Using UPET with PET-OMat-S, the change in volume per atom, distance to the site's neighbours and substitution energy were calculated for 10 sulfur-doped crystals, and the results are collected below.

\begin{tabular}{lrrrrr}
\hline
crystal & crystal structure & defect & change in volume (\%) & mean distance to neighbours (Å) & substitution energy (eV) \\
\hline
Si2GeN4 & P2\_1/m & S-doped, cell of 28 atoms & 3.60 & 2.14 & 3.56 \\
ScAlN2 & R-3m & S-doped, cell of 28 atoms & 4.66 & 2.39 & 2.26 \\
AlN & zinc blende & S-doped, cell of 54 atoms & 2.06 & 2.21 & 2.05 \\
Ge3N4 & P6\_3/m & S-doped, cell of 28 atoms & 4.36 & 2.26 & 1.67 \\
YSc2InN4 & I-4m2 & S-doped, cell of 32 atoms & 3.35 & 2.51 & 0.93 \\
Al3GaIn3As7 & R3m & S-doped, cell of 42 atoms & 0.04 & 2.56 & -0.11 \\
MgCr5Se8 & F-43m & S-doped, cell of 28 atoms & -1.02 & 2.44 & -0.27 \\
MgSe & rock salt & S-doped, cell of 54 atoms & -0.52 & 2.68 & -0.30 \\
CuBSe2 & I-42d & S-doped, cell of 32 atoms & -1.20 & 1.96 & -0.41 \\
Zn2PBr & R3m & S-doped, +1\% biaxial strain in the (0001) plane, cell of 28 atoms & -2.00 & 2.38 & -0.63 \\
\hline
\end{tabular}

Of all entries, the change in volume per atom is largest for S-doped ScAlN2, at 4.66 %, and smallest for S-doped Zn2PBr, at -2.00 %. The table shows a tendency for substitution energy and change in volume per atom to increase together: where the substitution energy is higher, the change in volume per atom is mostly larger. The tendency does not hold for S-doped Si2GeN4 compared with S-doped ScAlN2. Although the substitution energy of S-doped Si2GeN4 is higher, 3.56 eV as opposed to 2.26 eV, its change in volume per atom of 3.60 % is smaller than the 4.66 % of S-doped ScAlN2.